This table holds the distance to the site's neighbours and substitution energy for 7 point defects in crystals that contain tin. None of it is measured: the numbers were computed with r2SCAN, using GPAW 26.7.0.

| crystal | crystal structure | defect | mean distance to neighbours (Å) | substitution energy (eV) |
|---|---|---|---|---|
| SnC | zinc blende | Bi-doped, cell of 32 atoms | 2.346 | 2.638 |
| Si3GeSnC3 | P3m1 | Sb-doped, cell of 32 atoms | 2.660 | 1.671 |
| Si5Ge6Sn | Pm | B-doped, cell of 24 atoms | 2.165 | 1.044 |
| MgGa2SnAs4 | I-42m | Tl-doped, cell of 32 atoms | 2.673 | 0.985 |
| Ge4SnC | P3m1 | Sb-doped, cell of 24 atoms | 2.591 | 0.115 |
| SnPb3S4 | P4/mmm | Tl-doped, cell of 32 atoms | 3.116 | -0.045 |
| Li2AgSn | F-43m | Pd-doped, cell of 32 atoms | 2.770 | -0.770 |

The largest distance to the site's neighbours belongs to Tl-doped SnPb3S4, with 3.116 Å, and the smallest distance to the site's neighbours to B-doped Si5Ge6Sn, with 2.165 Å. On the whole, the distance to the site's neighbours goes down as the substitution energy goes up. Expect some exceptions.

For Bi-doped SnC and B-doped Si5Ge6Sn the rule breaks down. The substitution energy is 2.638 eV for Bi-doped SnC and 1.044 eV for B-doped Si5Ge6Sn, while the distance to the site's neighbours is 2.346 Å for Bi-doped SnC and 2.165 Å for B-doped Si5Ge6Sn, so the distance to the site's neighbours of Bi-doped SnC is larger. If we take only the 3 crystals that contain germanium, the distance to the site's neighbours averages 2.472 Å. Over the remaining crystals it averages 2.726 Å. The defects are neutral, and their energies are for atoms exchanged with the pure elements.